# Lattice parameter a, lattice parameter b, minimum direct gap and density of crystals of space group Fddd that contain sulfur

This table holds the calculated lattice parameter a, lattice parameter b, minimum direct gap and density of 6 crystals of space group Fddd that contain sulfur. The calculations were done in VASP at the PBE level.

| crystal | a (Å) | b (Å) | minimum direct gap (eV) | density (g/cm³) |
|---|---|---|---|---|
| LiAuS | 9.0114 | 9.14 | 1.583 | 6.73 |
| K2TaAgS4 | 5.9705 | 13.52 | 2.486 | 3.52 |
| K2AgSbS4 | 6.4621 | 13.75 | 1.741 | 2.99 |
| K2NbAgS4 | 5.9430 | 13.51 | 2.178 | 2.91 |
| K2VAgS4 | 5.8125 | 13.24 | 1.415 | 2.77 |
| Na2SO4 | 5.9343 | 9.96 | 4.968 | 2.56 |

Crystals with a higher density mostly have a larger lattice parameter a as well. This does not hold for K2TaAgS4 and K2AgSbS4. The density of K2TaAgS4 is higher (3.52 g/cm³ against 2.99 g/cm³), but its lattice parameter a of 5.9705 Å is smaller than the 6.4621 Å of K2AgSbS4.